We ran PBEsol calculations in GPAW for 12 films that contain sulfur. The table shows the resulting mean nearest-neighbour distance, surface energy and density of states near the Fermi level.

| crystal | crystal structure | film | mean nearest-neighbour distance (Å) | surface energy (J/m²) | DOS within 0.2 eV of the Fermi level (states/eV per atom) |
|---|---|---|---|---|---|
| MoCS(010) | Cmc2_1 | 20.2 Å | 1.87 | 1.109 | 0.414 |
| Ni3S2(0001) | R32 | 7.0 Å | 2.19 | 1.540 | 1.083 |
| ZnCuS2(11-20) | P3m1 | 7.3 Å | 2.21 | 0.540 | 0.473 |
| NiSeS(001) | P2_1/c | 8.6 Å | 2.27 | 0.370 | 0.632 |
| NbS2(001) | rutile | 4.9 Å | 2.36 | 1.077 | 0.488 |
| AuS(10-10) | wurtzite | 9.9 Å | 2.37 | 0.214 | 0.699 |
| TiS(11-20) | WC type | 6.4 Å | 2.39 | 1.927 | 0.890 |
| CsCoCuS2(100) | I-4m2 | 5.7 Å | 2.43 | 0.416 | 0.552 |
| BaNiS2(100) | P4/nmm | 10.8 Å | 2.44 | 0.713 | 0.545 |
| ScS(001) | rock salt | 12.9 Å | 2.52 | 0.593 | 0.511 |
| BaTaS3(10-10) | P6_3/mmc | 17.6 Å | 2.63 | 0.292 | 0.302 |
| Cs2GeCS(11-20) | P-6m2 | 7.1 Å | 2.77 | -0.322 | 0.863 |

Across the table, the density of states near the Fermi level ranges from 0.302 states/eV per atom for BaTaS3(10-10) to 1.083 states/eV per atom for Ni3S2(0001). We see no clear link between the density of states near the Fermi level and the surface energy here.